Distance to the site's neighbours and gap between filled and empty levels across platinum-doped crystals

This screening covered 8 platinum-doped crystals. Their distance to the site's neighbours and gap between filled and empty levels were computed with r2SCAN+D3(BJ) in the unnamed plane-wave code and are collected in the table.

| crystal | crystal structure | defect | mean distance to neighbours (Å) | gap between filled and empty levels (eV) |
|---|---|---|---|---|
| NiO2 | CdI2 type | Pt-doped, cell of 27 atoms | 1.980 | 1.08 |
| ZrO2 | P4_2/nmc | Pt-doped, cell of 48 atoms | 2.009 | 2.71 |
| GaN | wurtzite | Pt-doped, cell of 36 atoms | 2.104 | 0.83 |
| ZnSnP2 | I-42d | Pt-doped, cell of 40 atoms | 2.313 | 0.00 |
| SnS2 | CdI2 type | Pt-doped, cell of 27 atoms | 2.398 | 1.87 |
| Cu2ZnSnSe4 | I-4 | Pt-doped, cell of 40 atoms | 2.440 | 0.00 |
| CuSbS2 | Pnma | Pt-doped, cell of 32 atoms | 2.466 | 0.00 |
| VAg3Te4 | P-43m | Pt-doped, cell of 32 atoms | 2.585 | 0.00 |

There is a general trend for the gap between filled and empty levels to fall as the distance to the site's neighbours rises, although it does not hold for every crystal. The rule does not hold for every pair. Although Pt-doped SnS2 has the larger distance to the site's neighbours (2.398 Å, compared with 2.104 Å for Pt-doped GaN), its gap between filled and empty levels of 1.87 eV is larger than the 0.83 eV of Pt-doped GaN. Pt-doped NiO2 and Pt-doped VAg3Te4 mark the lower and upper limits of the distance to the site's neighbours, with 1.980 Å and 2.585 Å respectively.